Mean nearest-neighbour distance and surface energy, films with (100) faces

For 16 films with (100) faces, mean nearest-neighbour distance and surface energy as calculated with PET-OMat-S using UPET 0.3.1.

```
crystal          crystal structure    film  mean nearest-neighbour distance (Å)  surface energy (J/m²)
Ti2Cu(100)                  I4/mmm   7.2 Å                               2.6698                    2.0
Nb2S5(100)                      C2  11.7 Å                               2.2862                    0.1
CaCo2Si2(100)               I4/mmm   5.8 Å                               2.3976                    1.7
ZrTi5N6(100)                  C2/m  19.5 Å                               2.1033                    1.4
AlGa4SbAs4(100)               Imm2   6.2 Å                               2.5058                    0.6
SrBrF(100)                  P4/nmm   6.3 Å                               2.6851                    0.5
Ga3Sb2As(100)                I-4m2   6.3 Å                               2.5928                    0.5
TiGe2(100)                    Fddd   6.2 Å                               2.5736                    1.5
LiCuO(100)                  I4/mmm   8.5 Å                               1.8650                    2.3
LaIr2As2(100)               P4/nmm   8.7 Å                               2.5944                    0.8
TiW4(100)                     C2/m  12.9 Å                               2.6387                    3.3
TiNbO4(100)                  I-4m2   5.9 Å                               1.9181                    0.6
NiAg2Sn(100)                P4/nmm   6.2 Å                               2.6719                    0.8
BiSbSe3(100)                  Pnma   5.8 Å                               2.7142                    0.0
NiRuGe2(100)                  P2_1  14.1 Å                               2.4387                    1.3
NiPtSiGe(100)               Pmn2_1  10.7 Å                               2.3658                    1.3
```

Surface energy ranges from 0.0 J/m² for BiSbSe3(100) to 3.3 J/m² for TiW4(100). Here, knowing surface energy says little about mean nearest-neighbour distance.